### Calculated minimum direct gap, electron affinity and ionisation energy of films with (100) faces

Listed below are 11 films with (100) faces, each with its minimum direct gap, electron affinity and ionisation energy, all calculated with r2SCAN as implemented in VASP. The structures used here are those obtained from a previous relaxation with PBE.

| crystal | crystal structure | film | minimum direct gap (eV) | electron affinity (eV) | ionisation energy (eV) |
|---|---|---|---|---|---|
| ScAlO3(100) | C2/m | 12.5 Å | 4.948 | 2.025 | 6.77 |
| HfO2(100) | – | 10 Å, O at the surface | 4.588 | 2.762 | 7.35 |
| Al5As4P(100) | Imm2 | 8.0 Å | 1.607 | 4.160 | 5.74 |
| GaIn4As3P2(100) | Imm2 | 8.5 Å | 1.198 | 4.039 | 5.24 |
| La4Y2O9(100) | C2/m | 13.5 Å | 2.497 | 1.837 | 3.93 |
| In2SeS(100) | Pmn2_1 | 8.2 Å | 1.661 | 4.320 | 5.98 |
| Mg4ZnS5(100) | C2/m | 10.6 Å | 1.635 | 3.465 | 5.09 |
| SnPb4Se5(100) | I4/mmm | 4.4 Å | 1.642 | 3.275 | 4.89 |
| In5As4P(100) | I-4m2 | 4.3 Å | 1.754 | 3.614 | 5.37 |
| LiBeP(100) | P4/nmm | 9.0 Å | 1.924 | 2.947 | 4.61 |
| KClO3(100) | Pnma | 6.9 Å | 6.188 | 0.675 | 6.86 |

Of the crystals listed, In2SeS(100) has the largest electron affinity, at 4.320 eV, and KClO3(100) the smallest electron affinity, at 0.675 eV. As a rule, though with some exceptions, the crystals with a larger minimum direct gap are those with a smaller electron affinity. In2SeS(100) departs from this trend. Its minimum direct gap is larger than that of GaIn4As3P2(100) (1.661 eV against 1.198 eV), yet its electron affinity is larger (4.320 eV against 4.039 eV). Another such case is that of In5As4P(100) and SnPb4Se5(100). The minimum direct gap of In5As4P(100), 1.754 eV, is larger than that of SnPb4Se5(100), 1.642 eV, whereas the electron affinity of In5As4P(100) (3.614 eV) is larger than that of SnPb4Se5(100) (3.275 eV).